Crystals of space group Fm-3m that contain oxygen: Poisson's ratio, formation energy, lattice parameter a and shear modulus

The table lists the Poisson's ratio, formation energy, lattice parameter a and shear modulus of 9 crystals of space group Fm-3m that contain oxygen, calculated with MACE-MPA-0 in MACE.

```
crystal    Poisson's ratio  formation energy (eV/atom)  a (Å)  shear modulus (GPa)
Ba2ScNbO6           0.2520                       -3.22   8.33                 86.1
SrTi2PbO6           0.2656                       -2.88   7.92                 96.8
Ba2ZrTaO6           0.2823                       -3.19   8.39                 75.0
Ba2HfRuO6           0.2824                       -2.72   8.26                 84.9
Ba2InOsO6           0.2870                       -2.06   8.35                 65.4
Sr2ZrPbO6           0.2945                       -2.57   8.47                 65.9
Ba2BiAsO6           0.3014                       -2.07   8.45                 58.4
PaBa2NdO6           0.3118                       -3.40   9.04                 49.1
HfRuPb2O6           0.3311                       -1.91   8.15                 62.8
```

HfRuPb2O6 has the highest Poisson's ratio in the table (0.3311), and Ba2ScNbO6 has the lowest (0.2520). Poisson's ratio and shear modulus mostly move in opposite directions here. SrTi2PbO6 runs against this: its Poisson's ratio is higher than that of Ba2ScNbO6 (0.2656 against 0.2520), but its shear modulus is higher (96.8 GPa against 86.1 GPa).